Table of formation energy and density of states near the Fermi level for crystals that contain antimony

For 7 crystals that contain antimony, the formation energy and density of states near the Fermi level were calculated with PBEsol, using Quantum ESPRESSO, and the results are collected in the following table. The mean atomic mass is included for reference. It is derived from the formula, not from the calculations.

| crystal | formation energy (eV/atom) | DOS within 0.2 eV of the Fermi level (states/eV per atom) | mean atomic mass (u) |
|---|---|---|---|
| Ga3SbAs2P2 (Cm) | -0.1063 | 0.07 | 68 |
| B3Sb2N5 (R3m) | -0.0212 | 0.27 | 35 |
| NiSb (zinc blende) | 0.2441 | 0.81 | 90 |
| Li6SbN (P-6m2) | -0.3186 | 0.04 | 22 |
| In2AuSb2 (P2/c) | -0.0534 | 0.38 | 134 |
| Pb5Sb (R32) | 0.0099 | 0.49 | 193 |
| CaZn2Sb2 (P-3m1) | -0.4370 | 0.05 | 83 |

A tendency can be seen in the table: a higher formation energy mostly comes with a higher density of states near the Fermi level. B3Sb2N5 and In2AuSb2 form an exception: with formation energy values of -0.0212 eV/atom and -0.0534 eV/atom, the density of states near the Fermi level of B3Sb2N5 (0.27 states/eV per atom) is lower than that of In2AuSb2 (0.38 states/eV per atom). Of the crystals listed, NiSb has the highest density of states near the Fermi level, 0.81 states/eV per atom, and Li6SbN the lowest, 0.04 states/eV per atom.